Calculated mean nearest-neighbour distance, effective electron mass and formation energy for 8 crystals of four elements follow. Method: HSE06, program: unnamed code.

| crystal | structure | mean nearest-neighbour distance (Å) | electron mass (mₑ) | formation energy (eV/atom) |
|---|---|---|---|---|
| ScGaB2O6 | R-3 | 1.51 | 1.598 | −2.7088 |
| LuScB2O6 | R-3 | 1.54 | 1.633 | −3.2024 |
| La2ScGaO6 | C2/m | 2.07 | 0.785 | −3.2342 |
| La2ScInO6 | C2/m | 2.14 | 0.957 | −3.1210 |
| Sc4AlInN6 | Cmmm | 2.16 | 0.315 | −1.4788 |
| Zn2Sn2SbP3 | C2 | 2.46 | 0.091 | −0.1954 |
| ZnSnSbP | Cc | 2.50 | 0.062 | −0.1669 |
| LiLuRhSb | F-43m | 2.83 | 0.289 | −1.0192 |

Formation energy ranges from −3.2342 eV/atom for La2ScGaO6 to −0.1669 eV/atom for ZnSnSbP. As a rule, the formation energy is lower in crystals whose effective electron mass is larger. Compare ScGaB2O6 and La2ScGaO6: effective electron mass is 1.598 mₑ and 0.785 mₑ, formation energy is −2.7088 eV/atom and −3.2342 eV/atom. So ScGaB2O6 has the larger effective electron mass but the higher formation energy. Averaged over the 4 crystals that contain oxygen, formation energy is −3.0666 eV/atom. Over the remaining crystals it is −0.7151 eV/atom.